### Calculated change in volume per atom, density of states near the Fermi level and substitution energy for point defects in crystals that contain carbon

This table holds change in volume per atom, density of states near the Fermi level and substitution energy for 9 point defects in crystals that contain carbon, each obtained from r2SCAN calculations run in the unnamed plane-wave code.

| crystal | crystal structure | defect | change in volume (%) | DOS within 0.4 eV of the Fermi level (states/eV per atom) | substitution energy (eV) |
|---|---|---|---|---|---|
| Ti6AlInC2 | P4/mmm | Zn-doped, cell of 40 atoms | -0.17 | 0.63 | 0.45 |
| Sc2C | CdI2 type | Mg-doped, cell of 27 atoms | -0.38 | 0.67 | 0.98 |
| Hf3Ti3C2N4 | Cm | Pb-doped, cell of 36 atoms | 3.71 | 0.26 | 7.64 |
| Ti2CN | Pmmn | O-doped, cell of 32 atoms | 0.23 | 0.29 | -1.98 |
| Hf8C5 | R-3m | O-doped, cell of 26 atoms | -0.90 | 0.35 | -3.58 |
| NbSi3C4 | P3m1 | B-doped, cell of 32 atoms | 0.57 | 0.27 | 0.92 |
| NbW2Mo2C5 | P3m1 | Fe-doped, cell of 40 atoms | -0.99 | 0.27 | 2.14 |
| HfC | rock salt | Bi-doped, cell of 32 atoms | 2.02 | 0.20 | 8.38 |
| Ti3C2F | P-4m2 | N-doped, cell of 24 atoms | -0.60 | 0.64 | -2.01 |

Of all entries, Mg-doped Sc2C reaches the highest density of states near the Fermi level (0.67 states/eV per atom), while Bi-doped HfC has the lowest (0.20 states/eV per atom). As a rule, the entries with higher substitution energies show lower densities of states near the Fermi level. Mg-doped Sc2C and O-doped Ti2CN go against this: Mg-doped Sc2C has the higher substitution energy (0.98 eV against -1.98 eV), yet its density of states near the Fermi level is higher, 0.67 states/eV per atom against 0.29 states/eV per atom. O-doped Ti2CN and N-doped Ti3C2F have nearly the same substitution energy, -1.98 eV and -2.01 eV, but clearly different densities of states near the Fermi level, 0.29 states/eV per atom and 0.64 states/eV per atom.

The defects carry no charge. Each energy assumes atoms are exchanged with the pure elements.